Using GPAW with WC, we computed the minimum direct gaps of 8 crystals that contain germanium, and the table reports the results. The calculations start from structures that had been relaxed with r2SCAN. The mean atomic mass is given for reference and follows from the formula, not from the calculations.

```
crystal,structure,mean atomic mass (u),minimum direct gap (eV)
SiGe5,P3m1,65,0.29
Ge3PbO8,C2/m,46,0.39
SiGeAs2O,P2_1,53,1.13
Ge3SnO8,C2/m,39,1.27
Ti3GeO8,Pmmm,29,1.39
Si2GePbO8,P3,39,2.02
Ti2SiGeO8,I-4,27,2.58
Si3GeO8,Pmmm,24,4.06
```

Of all entries, Si3GeO8 shows the largest minimum direct gap and SiGe5 the smallest, at 4.06 eV and 0.29 eV respectively. As a rule, though not without exceptions, the crystals with the larger minimum direct gaps show the lower mean atomic masses. Compared with Ge3PbO8, SiGeAs2O has a larger minimum direct gap (1.13 eV versus 0.39 eV) but a mean atomic mass that is higher (53 u versus 46 u), contrary to the general tendency.